This table collects our PBEsol results for the density of states near the Fermi level, density, volume per atom and Fermi velocity of 6 elemental crystals. We run all calculations in Quantum ESPRESSO.

```
crystal        DOS within 0.2 eV of the Fermi level (states/eV per atom)  density (g/cm³)  volume per atom (Å³)  mean Fermi velocity (×10⁵ m/s)
Rb (bcc)                                                             0.9            1.646                 86.20                            7.35
Ca (I4/mmm)                                                          1.4            1.648                 40.37                            3.06
Bi (I4_1/amd)                                                        0.5           10.697                 32.44                           14.75
Sc (R-3m)                                                            1.8            3.176                 23.51                            2.08
Rh (hcp)                                                             1.6           12.578                 13.59                            3.90
Co (bcc)                                                             1.5            9.243                 10.59                            3.22
```

We see volume per atom and density move in opposite directions in most rows: a crystal with a larger volume per atom usually has a lower density. Bi and Sc go against this tendency. The volume per atom of Bi is larger (32.44 Å³ against 23.51 Å³), yet its density is higher (10.697 g/cm³ against 3.176 g/cm³). The heavier atoms of Bi explain why it is denser than Sc even with more room per atom: the mean atomic mass is 208.98 u, compared with 44.96 u.